The table below gives the density and density of states near the Fermi level of 7 crystals of three elements, as calculated with optB86b-vdW in VASP 6.6.1. The mean atomic mass is not a result of the calculations. It follows directly from the chemical formula.

```
crystal          density (g/cm³)  mean atomic mass (u)  DOS within 0.2 eV of the Fermi level (states/eV per atom)
Ta5NbC3 (P31m)              13.8                   115                                                      0.261
AuPtSn2 (P-3m1)             12.1                   157                                                      0.463
TaVC (P3m1)                 10.9                    81                                                      0.387
TiTaCu2 (Pmm2)              10.1                    89                                                      0.671
Y3GaO (Pm-3m)                5.8                    70                                                      0.543
BSbN2 (P-6m2)                5.5                    40                                                      0.479
TiTeS (P-6m2)                5.1                    69                                                      0.740
```

At the upper end of the range in density stands Ta5NbC3, with 13.8 g/cm³. At the lower end stands TiTeS, with 5.1 g/cm³. The mean atomic mass generally increases with the density. Where the density is higher, the mean atomic mass is for the most part higher too. The tendency does not hold for Ta5NbC3 and AuPtSn2. With a density of 13.8 g/cm³, Ta5NbC3 lies above AuPtSn2 at 12.1 g/cm³, yet the mean atomic mass of Ta5NbC3 is lower, with 115 u against 157 u. AuPtSn2 is less dense than Ta5NbC3 despite its heavier atoms. The reason is the larger space each atom occupies in AuPtSn2, 21.614 Å³ as opposed to 13.870 Å³.